Formation energy, Young's modulus and Poisson's ratio of crystals of space group Pm that contain nitrogen

The table below gives the formation energy, Young's modulus and Poisson's ratio of 8 crystals of space group Pm that contain nitrogen, calculated with PBE in the unnamed code.

| crystal | formation energy (eV/atom) | Young's modulus (GPa) | Poisson's ratio |
|---|---|---|---|
| V3Bi3N8 | 0.0204 | 57 | 0.2821 |
| AlGa2As2N | -0.2555 | 115 | 0.2598 |
| Hf5GeN8 | -1.1908 | 120 | 0.3339 |
| HfSi4GeN8 | -0.8622 | 166 | 0.3566 |
| Si4GePbN8 | -0.4007 | 187 | 0.2979 |
| Si3Ge2SnN8 | -0.3875 | 205 | 0.2863 |
| Si4GeSnN8 | -0.5638 | 218 | 0.3106 |
| Si5GeN8 | -0.8726 | 286 | 0.2865 |

In terms of formation energy, V3Bi3N8 (0.0204 eV/atom) and Hf5GeN8 (-1.1908 eV/atom) mark the two ends of the range. Crystals with a higher Poisson's ratio tend, on the whole, to have a lower formation energy. Si4GeSnN8 and Si5GeN8 illustrate an exception: the Poisson's ratio of Si4GeSnN8 (0.3106) is higher than that of Si5GeN8 (0.2865), but the formation energy of Si4GeSnN8 (-0.5638 eV/atom) is higher than that of Si5GeN8 (-0.8726 eV/atom). A near match in Poisson's ratio, 0.2863 for Si3Ge2SnN8 and 0.2865 for Si5GeN8, does not carry over to the formation energy, which is -0.3875 eV/atom and -0.8726 eV/atom respectively.